Volume per atom, density and band gap of crystals of space group P6_3mc

The table below lists the volume per atom, density and band gap of 8 crystals of space group P6_3mc, as calculated with r2SCAN in VASP.

| crystal | volume per atom (Å³) | density (g/cm³) | band gap (eV) |
|---|---|---|---|
| WN | 10.21 | 16.092 | 0.000 |
| Ga3InN4 | 12.39 | 6.364 | 1.514 |
| Ga4SbN3 | 15.00 | 6.126 | 0.000 |
| LuPdGe | 18.95 | 10.342 | 0.000 |
| LuAuGe | 20.04 | 12.281 | 0.000 |
| LuCuSn | 20.49 | 9.649 | 0.000 |
| MgCd2Se3 | 28.01 | 4.802 | 1.583 |
| Hg3TeSe2 | 31.67 | 7.755 | 0.000 |

Across the table, crystals with a higher density mostly have a smaller band gap, although the link is not strict. Not every pair fits the tendency. The density of Ga3InN4 (6.364 g/cm³) is higher than that of Ga4SbN3 (6.126 g/cm³), but the band gap of Ga3InN4, 1.514 eV, is larger than the 0.000 eV found for Ga4SbN3.